Distance to the site's neighbours, change in volume per atom and substitution energy of point defects in crystals that contain selenium

Here are 9 point defects in crystals that contain selenium with their distance to the site's neighbours, change in volume per atom and substitution energy. The values come from PBEsol calculations run in the unnamed code.

| crystal | crystal structure | defect | mean distance to neighbours (Å) | change in volume (%) | substitution energy (eV) |
|---|---|---|---|---|---|
| CuBSe2 | I-42d | S-doped, cell of 32 atoms | 1.9483 | -1.13 | -0.5 |
| Cu2ZnSnSe4 | I-4 | S-doped, cell of 40 atoms | 2.3336 | -0.77 | -0.2 |
| Se | P3_121 | Bi-doped, −2.25% biaxial strain in the (0001) plane, cell of 27 atoms | 2.7450 | 0.62 | 0.0 |
| GaInCuAgSe4 | I-4 | Cd-doped, cell of 32 atoms | 2.6308 | 3.04 | 0.2 |
| MgZn4Se4S | R3m | Li-doped, cell of 30 atoms | 2.4800 | 0.32 | 0.2 |
| La2SeO2 | P-3m1 | Eu-doped, cell of 30 atoms | 2.3732 | -0.65 | 1.5 |
| Zn5Be2Se3S4 | R3m | I-doped, cell of 42 atoms | 2.7563 | 1.18 | 2.4 |
| CdSe | wurtzite | Sn-doped, cell of 36 atoms | 2.8025 | 1.58 | 3.3 |
| Fe2SeO | Cmmm | As-doped, cell of 32 atoms | 2.2165 | 2.95 | 3.6 |

Substitution energy and change in volume per atom tend to move together here. The crystals with a higher substitution energy mostly show a larger change in volume per atom. Compare I-doped Zn5Be2Se3S4 and Cd-doped GaInCuAgSe4: I-doped Zn5Be2Se3S4 has a substitution energy of 2.4 eV and Cd-doped GaInCuAgSe4 one of 0.2 eV, so I-doped Zn5Be2Se3S4 has the higher substitution energy. Its change in volume per atom is smaller, though: 1.18 % for I-doped Zn5Be2Se3S4, 3.04 % for Cd-doped GaInCuAgSe4. As-doped Fe2SeO has the highest substitution energy in the table at 3.6 eV, and S-doped CuBSe2 the lowest at -0.5 eV. Splitting the table: 3 crystals contain copper, and their mean substitution energy is -0.2 eV, against 1.8 eV for the remaining ones. The defects are neutral, and their energies refer to atoms exchanged with the pure elements.